The elastic constant C12, formation energy and longitudinal speed of sound of 14 crystals of space group R3c were computed with MACE-MPA-0 in MACE. The table collects the results.

| crystal | C12 (GPa) | formation energy (eV/atom) | longitudinal speed of sound (km/s) |
|---|---|---|---|
| Ag3PO3 | 55 | −0.9192 | 3.7 |
| AlInSe3 | 56 | −0.5865 | 4.1 |
| MgPbO3 | 94 | −1.7566 | 5.3 |
| LuGaO3 | 149 | −2.8748 | 5.4 |
| AlInS3 | 69 | −0.7358 | 5.6 |
| NaTaO3 | 66 | −2.8124 | 5.7 |
| CdSnO3 | 130 | −1.5574 | 5.7 |
| LuYO3 | 130 | −3.7501 | 5.7 |
| LiNbO3 | 58 | −2.6408 | 5.9 |
| MgHfO3 | 109 | −3.3440 | 6.3 |
| AlInO3 | 148 | −2.3911 | 7.0 |
| MgTiO3 | 117 | −3.0917 | 8.2 |
| AlGaO3 | 166 | −2.5764 | 8.5 |
| ScAlO3 | 160 | −3.3896 | 8.9 |

In general, a higher elastic constant C12 goes with a higher longitudinal speed of sound, with some exceptions. For LuGaO3 and LiNbO3 the order is not as expected. LuGaO3 has a higher elastic constant C12 (149 GPa against 58 GPa) and a lower longitudinal speed of sound (5.4 km/s against 5.9 km/s).